The outward shift of the neighbours, density of states near the Fermi level, maximum shift of a host atom and defect formation energy of the 9 point defects in crystals that contain silicon in the following table are calculated values, obtained with r2SCAN as implemented in the unnamed code.

<table>
<tr><th>crystal</th><th>crystal structure</th><th>defect</th><th>mean outward shift of neighbours (Å)</th><th>DOS within 0.4 eV of the Fermi level (states/eV per atom)</th><th>max. shift of a host atom (Å)</th><th>defect formation energy (eV)</th></tr>
<tr><td>Ni5Pt2IrSi8</td><td>Pm</td><td>Pt-on-Ni antisite (site 4 of 5), cell of 32 atoms</td><td>0.065</td><td>0.2</td><td>0.1</td><td>-0.4</td></tr>
<tr><td>Pt8Si5Ge3</td><td>Pm</td><td>Si vacancy (site 1 of 4), cell of 31 atoms</td><td>0.000</td><td>0.2</td><td>0.2</td><td>0.9</td></tr>
<tr><td>Ti2WMoSi4</td><td>Pmm2</td><td>W-on-Ti antisite (next to 4 Mo, 6 Si and 2 Ti), cell of 32 atoms</td><td>-0.003</td><td>0.4</td><td>0.1</td><td>1.4</td></tr>
<tr><td>Nb2Si3C5</td><td>P3m1</td><td>C vacancy (site 1 of 5), cell of 39 atoms</td><td>0.223</td><td>0.3</td><td>0.6</td><td>2.4</td></tr>
<tr><td>Co3NiSi8</td><td>Cmmm</td><td>Si vacancy (next to 2 Co and 2 Ni), cell of 23 atoms</td><td>0.004</td><td>0.4</td><td>0.0</td><td>2.5</td></tr>
<tr><td>Pd2PtIrSi4</td><td>Pm</td><td>Ir vacancy, cell of 31 atoms</td><td>-0.069</td><td>0.2</td><td>0.2</td><td>2.6</td></tr>
<tr><td>ZrTiSi4</td><td>Amm2</td><td>Zr vacancy, cell of 29 atoms</td><td>-0.117</td><td>0.3</td><td>0.2</td><td>3.9</td></tr>
<tr><td>LaIrSi3</td><td>I4mm</td><td>Ir vacancy, cell of 44 atoms</td><td>-0.005</td><td>0.3</td><td>0.2</td><td>4.0</td></tr>
<tr><td>Nb3WSi8</td><td>Immm</td><td>Nb vacancy (site 1 of 2), cell of 35 atoms</td><td>-0.063</td><td>0.3</td><td>0.1</td><td>4.7</td></tr>
</table>

The defect formation energy and the outward shift of the neighbours tend to move in opposite directions: where the defect formation energy is higher, the outward shift of the neighbours is mostly smaller. This is not without exceptions. The C vacancy in Nb2Si3C5, whose defect formation energy of 2.4 eV is higher than that of the Si vacancy in Pt8Si5Ge3 (0.9 eV), has an outward shift of the neighbours of 0.223 Å, which is larger than the 0.000 Å of the Si vacancy in Pt8Si5Ge3. The outward shift of the neighbours is largest for the C vacancy in Nb2Si3C5, at 0.223 Å, and smallest for the Zr vacancy in ZrTiSi4, at -0.117 Å.